# Computed values for films with (100) faces that contain silicon: density of states near the Fermi level and work function

Using GPAW 26.7.0 with PBE, the density of states near the Fermi level and work function were calculated for 16 films with (100) faces that contain silicon, and the results are gathered in the table. Before these calculations, all structures were relaxed with PBEsol.

| crystal | crystal structure | film | DOS within 0.2 eV of the Fermi level (states/eV per atom) | work function (eV) |
|---|---|---|---|---|
| TiSi(100) | – | 13 Å, Si at the surface | 0.528 | 2.9 |
| Si3Ge2C(100) | I-4m2 | 5.4 Å | 0.427 | 4.9 |
| WMoSi4(100) | Cmmm | 9.1 Å | 0.451 | 4.3 |
| BaPtSi3(100) | I4mm | 8.8 Å | 0.417 | 3.7 |
| Zr2Pt6Si3Ge(100) | – | 7 Å, Zr at the surface | 0.406 | 3.1 |
| TiSi2(100) | Fddd | 3.6 Å | 0.633 | 3.9 |
| Ti2Al3WSi3(100) | – | 8 Å, Al at the surface | 0.334 | 3.3 |
| ZrNiSi2(100) | Pmn2_1 | 7.7 Å | 0.342 | 4.0 |
| PdPtSiGe(100) | Pmn2_1 | 5.4 Å | 0.450 | 4.6 |
| HfTiSi2(100) | Pmn2_1 | 7.4 Å | 0.593 | 3.8 |
| MoSi2(100) | – | 8 Å, Mo at the surface | 0.573 | 4.8 |
| TiPtSi2(100) | Pmn2_1 | 6.0 Å | 0.613 | 4.6 |
| Nb3Si3SnAs2(100) | – | 10 Å, Sn at the surface | 0.499 | 4.4 |
| PdSi(100) | Pnma | 11.1 Å | 0.369 | 4.8 |
| Ti2WSi6(100) | C2/m | 8.1 Å | 0.460 | 4.2 |
| HfSi2(100) | Fddd | 6.3 Å | 0.553 | 3.8 |

At one end of the range sits TiSi2(100), with a density of states near the Fermi level of 0.633 states/eV per atom. At the other end is Ti2Al3WSi3(100), with 0.334 states/eV per atom. For these crystals, the density of states near the Fermi level and the work function appear to vary independently of each other.